# Calculated values of elastic constant C44, effective electron mass and minimum direct gap: crystals that contain potassium

Calculated elastic constant C44, effective electron mass and minimum direct gap are given below for 10 crystals that contain potassium. All values were obtained with PBE using GPAW 26.7.0.

| crystal | structure | C44 (GPa) | electron mass (mₑ) | minimum direct gap (eV) |
|---|---|---|---|---|
| KYS2 | R-3m | 24.7 | 0.6 | 3.05 |
| KNbO3 | R3m | 24.0 | 1.0 | 3.52 |
| KNaGeF6 | F-43m | 14.0 | 0.7 | 5.68 |
| K2Si2Pb2O7 | P-3 | 13.2 | 0.6 | 3.33 |
| K2NaYF6 | Fm-3m | 12.8 | 0.6 | 6.32 |
| KInBr2 | P-3m1 | 8.3 | 0.4 | 2.72 |
| K2Se | antifluorite | 7.8 | 0.3 | 2.21 |
| K2Ca2SbAs | P4mm | 6.3 | 0.2 | 1.45 |
| KAgBr2 | P-3m1 | 4.3 | 0.3 | 2.31 |
| KNbS3 | R3m | 3.0 | 0.4 | 1.37 |

There is a broad tendency for the elastic constant C44 and the effective electron mass to rise together, with some exceptions. The tendency does not hold for KYS2 and KNaGeF6. Although KYS2 has a higher elastic constant C44 (24.7 GPa, against 14.0 GPa for KNaGeF6), its effective electron mass of 0.6 mₑ is smaller than the 0.7 mₑ of KNaGeF6.